Work function and density of states near the Fermi level of films that contain antimony

I used GPAW with PBEsol to calculate the work function and density of states near the Fermi level of 14 films that contain antimony, and the table lists the results. I took the structures from an earlier relaxation with PBE.

| crystal | crystal structure | film | work function (eV) | DOS within 0.2 eV of the Fermi level (states/eV per atom) |
|---|---|---|---|---|
| Rh3Ge2Sb(100) | – | 9 Å, Sb at the surface | 4.506 | 0.74 |
| Cu2Sb(001) | – | 12 Å, Sb at the surface | 4.612 | 0.40 |
| In5Bi3Sb2(100) | – | 12 Å, Sb at the surface | 4.334 | 0.44 |
| InNi2Sb(100) | Pmn2_1 | 7.6 Å | 4.467 | 0.49 |
| Cu4SbAs(001) | – | 12 Å, As at the surface | 4.568 | 0.45 |
| Ba4Al2SbAs(010) | – | 10 Å, As at the surface | 2.733 | 0.90 |
| ScSb(001) | – | 12 Å, Sc at the surface | 4.393 | 0.18 |
| Li2PtSb(110) | F-43m | 18.0 Å | 4.063 | 0.32 |
| GaSb(110) | P4/mmm | 11.6 Å | 4.438 | 0.46 |
| AuSb2(001) | Pa-3 | 13.6 Å | 4.330 | 0.40 |
| InAuSb2(11-20) | R3m | 9.0 Å | 4.584 | 0.56 |
| SnBi2Sb(11-20) | – | 9 Å, Sn at the surface | 4.163 | 0.47 |
| Cu4GeSb(001) | – | 12 Å, Ge at the surface | 4.511 | 0.31 |
| NiSb2(010) | Pnnm | 15.9 Å | 4.525 | 0.50 |

No clear trend links the work functions in the table to the densities of states near the Fermi level.